This table records the bulk modulus, formation energy, mean nearest-neighbour distance and minimum optical phonon frequency obtained for 15 crystals that contain tin. All values were calculated with PET-MAD-S 1.6 in UPET.

| crystal | bulk modulus (GPa) | formation energy (eV/atom) | mean nearest-neighbour distance (Å) | min. optical phonon at Γ (cm⁻¹) |
|---|---|---|---|---|
| Ge5SnN8 (F-43m) | 222.07 | -0.0229 | 1.959 | 152.92 |
| Si4Ge4SnC (Cm) | 85.72 | 0.2021 | 2.235 | 74.58 |
| Cu6MoSnS8 (Pm) | 76.65 | -0.4730 | 2.276 | 55.82 |
| Si12GeSn (R3m) | 80.75 | 0.0513 | 2.372 | 45.32 |
| Si3Ge2Sn (Imm2) | 69.96 | 0.0807 | 2.433 | 75.89 |
| SiSn3Se8 (C2/m) | 46.11 | -0.2149 | 2.545 | -124.48 |
| Si5Sn (R32) | 65.92 | 0.6378 | 2.603 | 76.79 |
| CuAu2Sn (P4mm) | 96.91 | 0.0365 | 2.676 | 41.42 |
| SiSnPb (Cm) | 46.50 | 0.2759 | 2.686 | 33.17 |
| Ge5SnTeSe5 (P3m1) | 29.72 | -0.1746 | 2.701 | 30.38 |
| Cu2Ag3AuSn2 (Pm) | 92.27 | 0.0692 | 2.777 | 26.25 |
| HfW2SnTe8 (C2/m) | 31.21 | -0.1989 | 2.790 | -136.17 |
| CdSnBiSb (R3m) | 36.09 | -0.0278 | 2.831 | 29.44 |
| Ge2Sn2Te3Se (Cm) | 26.09 | -0.1746 | 2.840 | 46.31 |
| Sn6Te3Se2S (C2/m) | 43.30 | -0.3359 | 3.037 | -51.53 |

As a tendency, the bulk modulus was lower for crystals with a larger mean nearest-neighbour distance. Cu2Ag3AuSn2 was an exception when compared with SiSn3Se8. Its mean nearest-neighbour distance was larger, 2.777 Å against 2.545 Å, and yet its bulk modulus was higher, 92.27 GPa against 46.11 GPa.

Negative entries among the phonon frequencies in the table represented imaginary frequencies. They were interpreted to mean that the crystal was not stable in the structure used for the calculation.